## Lattice parameter a and lattice parameter b computed for a set of crystals of space group F222 that contain germanium

What follows are 18 crystals of space group F222 that contain germanium with their lattice parameter a and lattice parameter b. Every value comes from our own PBE calculations in VASP.

| crystal | a (Å) | b (Å) |
|---|---|---|
| NbNiSi2Ge2 | 4.72 | 8.20 |
| VMoSi2Ge2 | 4.72 | 8.47 |
| TiNiSi2Ge2 | 4.87 | 8.12 |
| ScTaGe4 | 5.18 | 8.84 |
| TiTaGe4 | 5.07 | 8.71 |
| HfSiGe | 5.15 | 8.79 |
| TiSiGe | 4.93 | 8.47 |
| TiTaSi2Ge2 | 4.94 | 8.54 |
| SiGeO4 | 4.93 | 9.81 |
| ZrTiSi2Ge2 | 5.08 | 8.68 |
| ZrNiSi2Ge2 | 5.06 | 8.21 |
| HfNiSi2Ge2 | 5.03 | 8.17 |
| NbMoSi2Ge2 | 4.82 | 8.63 |
| TaNiSi2Ge2 | 4.71 | 8.16 |
| TiVGe4 | 4.98 | 8.55 |
| VNiSi2Ge2 | 4.57 | 7.99 |
| ScVGe4 | 5.10 | 8.73 |
| HfNbGe4 | 5.17 | 8.84 |

The largest lattice parameter a belongs to ScTaGe4, with 5.18 Å, and the smallest lattice parameter a to VNiSi2Ge2, with 4.57 Å. The lattice parameter b and the lattice parameter a mostly rise together here, with a few crystals out of step. Take SiGeO4 (lattice parameter b 9.81 Å, lattice parameter a 4.93 Å) and ZrTiSi2Ge2 (lattice parameter b 8.68 Å, lattice parameter a 5.08 Å). The first has the larger lattice parameter b, but its lattice parameter a is smaller, which goes against the trend. Another case is NbMoSi2Ge2 against HfNiSi2Ge2. With 8.63 Å, NbMoSi2Ge2 has a larger lattice parameter b than HfNiSi2Ge2 with 8.17 Å, and still the lattice parameter a of NbMoSi2Ge2, 4.82 Å, is smaller than that of HfNiSi2Ge2, 5.03 Å. If we take only the 13 crystals that contain silicon, the lattice parameter a averages 4.89 Å. Over the remaining crystals it averages 5.10 Å.